# Calculated formation energy and mean nearest-neighbour distance of crystals of three elements

We calculated the formation energy and mean nearest-neighbour distance of 8 crystals of three elements. The calculations used rev-vdW-DF2 and were run in VASP.

```
crystal,formation energy (eV/atom),mean nearest-neighbour distance (Å)
GeSn6C7 (R3m),0.997,1.9707
Hg4Se3S (Cm),-0.117,2.5019
NbW3Te8 (Pmm2),-0.145,2.7431
MoSnS4 (Pmma),-0.466,2.4437
In8SeS7 (R3m),-0.579,2.5538
Al2SeS (P-6m2),-0.863,2.3949
Sc6Ga2O (Fm-3m),-1.040,2.3713
Cu3Sn5O8 (P4mm),-1.103,2.1177
```

The formation energy is highest for GeSn6C7 (0.997 eV/atom) and lowest for Cu3Sn5O8 (-1.103 eV/atom). Across these crystals, the mean nearest-neighbour distance says little about the formation energy.